**Crystals of space group I-42d: volume per atom and density**

We calculated the volume per atom and density of 8 crystals of space group I-42d with PBE+D3(BJ), using VASP 6.6.1. The results are listed below. The mean atomic mass is not a calculated result. It follows directly from the formula.

| crystal | volume per atom (Å³) | mean atomic mass (u) | density (g/cm³) |
|---|---|---|---|
| CO2 | 7.74 | 14.7 | 3.1 |
| SiO2 | 14.66 | 20.0 | 2.3 |
| ZnSiP2 | 18.66 | 38.9 | 3.5 |
| ZnGeP2 | 19.76 | 50.0 | 4.2 |
| CdSiP2 | 20.92 | 50.6 | 4.0 |
| GaCuSe2 | 21.78 | 72.8 | 5.6 |
| CdGeAs2 | 25.29 | 83.7 | 5.5 |
| AgInTe2 | 33.46 | 119.5 | 5.9 |

Of all entries, AgInTe2 has the largest volume per atom (33.46 Å³) and CO2 the smallest volume per atom (7.74 Å³). The order by volume per atom and the order by mean atomic mass agree for every crystal in the table.